For 12 point defects in crystals that contain nickel, we calculated the change in volume per atom, substitution energy and distance to the site's neighbours with PBEsol, using VASP 6.6.1. The results are collected in the table.

```
crystal   crystal structure                                                            defect  change in volume (%)  substitution energy (eV)  mean distance to neighbours (Å)
TiNiSi2              P4/mmm                                        Zr-doped, cell of 32 atoms                   1.9                      0.31                             2.69
TiNi3As4              P-3m1                                        Hf-doped, cell of 32 atoms                   1.1                     -0.02                             2.69
AlNi6Cu              P4/mmm                                        Pd-doped, cell of 32 atoms                   1.0                     -0.01                             2.51
CoNiSi4                R-3m                                        Al-doped, cell of 24 atoms                   0.9                      0.07                             2.54
CoNiSi         half-Heusler                                        Ge-doped, cell of 24 atoms                   0.8                      0.45                             2.33
Ta6ZnNi                Pm-3                                        Mg-doped, cell of 32 atoms                   0.8                      1.11                             2.89
Ni2B                 I4/mcm                                        Cu-doped, cell of 24 atoms                   0.5                      0.58                             2.46
MnGaNi             P6_3/mmc                                        Cr-doped, cell of 36 atoms                   0.0                      0.53                             2.65
K2NiO2               I4/mmm  H-doped, −1% biaxial strain in the (001) plane, cell of 25 atoms                  -0.4                      3.18                             1.58
Al6CoNi               P-6m2                                        Fe-doped, cell of 32 atoms                  -0.4                     -0.64                             2.56
Al4NiRu                R-3m                                        Cu-doped, cell of 24 atoms                  -0.5                      0.16                             2.52
Al2CoNi3               P4mm                                        Si-doped, cell of 24 atoms                  -1.1                     -0.55                             2.35
```

- The highest substitution energy in the table belongs to H-doped K2NiO2 and the lowest substitution energy to Fe-doped Al6CoNi.
- The distance to the site's neighbours does not follow the substitution energy in any clear way here.
- On average, the substitution energy is -0.26 eV for the 4 crystals that contain aluminium. For the remaining crystals it is 0.78 eV.

Each defect is neutral. Atoms added or removed are exchanged with the pure elements, and the energies are given on that basis.